## Calculated change in volume per atom and distance to the site's neighbours for point defects in crystals that contain gallium

The table lists change in volume per atom and distance to the site's neighbours for 10 point defects in crystals that contain gallium. All values were calculated with PBEsol in GPAW.

```
crystal       crystal structure                      defect  change in volume (%)  mean distance to neighbours (Å)
Nb3Ga                     Pm-3n  Pb-doped, cell of 32 atoms                   1.5                           2.9604
Al2Ga                 CdI2 type   B-doped, cell of 27 atoms                  -1.1                           2.9032
ZrGa3                    I4/mmm  Sc-doped, cell of 36 atoms                   0.0                           2.8893
Ga2HgSe4                    I-4  Sn-doped, cell of 35 atoms                   1.2                           2.7063
AlGa4As5                   Imm2  Sn-doped, cell of 30 atoms                   2.6                           2.6314
Al3Ga3Sb4As2                 Cm                      25% Sn                   0.0                           2.6244
NaGaS2                    I-42d  Li-doped, cell of 32 atoms                  -1.0                           2.6125
GaIn2As3                  I-4m2                      25% Cd                  -0.9                           2.5971
SrGa2As2                   P2/m                    12.5% Zn                  -0.4                           2.4692
SrGaGeH                    P3m1  Na-doped, cell of 36 atoms                   0.1                           2.4228
```

Here the distance to the site's neighbours of a crystal does not help to predict its change in volume per atom. The distance to the site's neighbours of Sn-doped AlGa4As5 is 2.6314 Å, that of Al3Ga3Sb4As2 with 25% Sn is 2.6244 Å, nearly the same. The change in volume per atom is 2.6 % for Sn-doped AlGa4As5 but 0.0 % for Al3Ga3Sb4As2 with 25% Sn.